# Distance to the site's neighbours and density of states near the Fermi level of point defects in crystals that contain nitrogen: calculated values

The table lists the distance to the site's neighbours and density of states near the Fermi level of 9 point defects in crystals that contain nitrogen, which I calculated with r2SCAN in VASP.

```
crystal    crystal structure                                         defect  mean distance to neighbours (Å)  DOS within 0.4 eV of the Fermi level (states/eV per atom)
Hf2CN                   P2/m                      H-doped, cell of 24 atoms                           2.3400                                                      0.212
Hf4CN3                  Cmmm                                         25% Zr                           2.3060                                                      0.253
TiMo3C2N2              P-3m1                                          25% O                           2.2617                                                      0.395
Zr5C2N3                 R-3m                                         20% Hf                           2.2604                                                      0.238
HfTi2N3               I4/mmm                     Mo-doped, cell of 30 atoms                           2.2080                                                      0.381
WN                   WC type                     Mg-doped, cell of 36 atoms                           2.2040                                                      0.451
MoN                   P6_3mc                                       4.17% Sn                           2.1859                                                      0.354
Ta2CN                   P3m1  25% O, −3% biaxial strain in the (0001) plane                           2.1822                                                      0.422
TiN                rock salt                                       12.5% Nb                           2.1648                                                      0.398
```

At the top of the range in density of states near the Fermi level is Mg-doped WN with 0.451 states/eV per atom, at the bottom H-doped Hf2CN with 0.212 states/eV per atom. The distance to the site's neighbours and the density of states near the Fermi level tend to run against each other: a larger distance to the site's neighbours mostly comes with a lower density of states near the Fermi level. One exception is TiMo3C2N2 with 25% O: its distance to the site's neighbours is larger than that of MoN with 4.17% Sn (2.2617 Å against 2.1859 Å), yet its density of states near the Fermi level is higher (0.395 states/eV per atom against 0.354 states/eV per atom). TiMo3C2N2 with 25% O and Zr5C2N3 with 20% Hf are almost equal in distance to the site's neighbours, at 2.2617 Å and 2.2604 Å. Their densities of states near the Fermi level, 0.395 states/eV per atom and 0.238 states/eV per atom, are clearly apart. For the 3 crystals that contain hafnium, the density of states near the Fermi level averages 0.282 states/eV per atom, while the others average 0.376 states/eV per atom.